# Crystals of three elements compared by Young's modulus, transverse speed of sound and maximum zone-centre phonon frequency without LO shift

Using the unnamed code with PBEsol, Young's modulus, transverse speed of sound and maximum zone-centre phonon frequency without LO shift were calculated for 10 crystals of three elements. The table gives the results.

```
crystal   structure  Young's modulus (GPa)  transverse speed of sound (km/s)  max. phonon at Γ, no LO shift (cm⁻¹)
MgSnSe3         R-3                     57                               2.0                                   251
V2FeMo      Heusler                    303                               3.7                                   269
TiNbCu2        Pmmm                    144                               2.6                                   273
CdHg2S3        Imm2                     45                               1.6                                   285
Ta2Al5Rh     P4/mmm                    202                               3.1                                   344
GaCd3N        Pm-3m                     40                               1.4                                   370
HfMoSi         Ima2                    276                               3.2                                   412
Y6Al2C        Fm-3m                    110                               3.2                                   452
Si7Ge4Pb         Cm                    115                               3.3                                   477
MoSiC2          R3m                    259                               4.3                                   779
```

At 303 GPa, the Young's modulus of V2FeMo is the highest in the set, while GaCd3N sits at the bottom with 40 GPa. A higher transverse speed of sound tends to come with a higher Young's modulus in this set.

Compare Y6Al2C with TiNbCu2. The transverse speed of sound of Y6Al2C is 3.2 km/s, that of TiNbCu2 2.6 km/s, and yet the Young's modulus of Y6Al2C (110 GPa) is lower than that of TiNbCu2 (144 GPa). The 3 crystals that contain molybdenum have a mean Young's modulus of 279 GPa. The others average 102 GPa.